### Calculated ionisation energy and minimum direct gap for films that contain arsenic

Below are ionisation energy and minimum direct gap of 14 films that contain arsenic. All values come from PBEsol calculations in the unnamed plane-wave code.

```
crystal            crystal structure                     film  ionisation energy (eV)  minimum direct gap (eV)
Al2B3AsN6(11-20)                   –   8 Å, As at the surface                   5.898                    2.549
AlAsN2O(010)                      Cc                    8.7 Å                   6.396                    2.139
Al4Sb3As(11-20)                  R3m                    4.3 Å                   5.279                    1.625
Al2GaAsP2(010)                  Imm2                    9.8 Å                   5.406                    1.127
AlInAs2(11-20)                   R3m                   12.5 Å                   5.126                    1.114
Ba2CdAs2(100)                 Cmc2_1                    4.6 Å                   2.598                    1.040
GaInAs2(11-20)                  P3m1                   10.4 Å                   5.045                    0.955
CuGeAsSe(11-20)                  R3m                    3.9 Å                   5.215                    0.925
SrCuAs(11-20)               P6_3/mmc                    4.2 Å                   3.560                    0.907
Cd4As2S(11-20)                  P3m1                    8.9 Å                   5.137                    0.890
RbPb2AsBr2(11-20)              P-6m2                    8.6 Å                   4.023                    0.854
In5Sb2As3(110)                     –  11 Å, Sb at the surface                   4.480                    0.398
Al3InSb3As(11-20)                R3m                   13.0 Å                   4.739                    0.354
In5As4P(100)                     I-4                    4.8 Å                   4.665                    0.328
```

- Crystals with a larger minimum direct gap mostly have a higher ionisation energy.
- The trend does not hold for Ba2CdAs2(100) and Al3InSb3As(11-20). With 1.040 eV against 0.354 eV, the minimum direct gap of Ba2CdAs2(100) is larger, while its ionisation energy, 2.598 eV against 4.739 eV, is lower.
- Averaged over the 6 crystals that contain aluminium, the ionisation energy is 5.474 eV. For the rest it is 4.340 eV.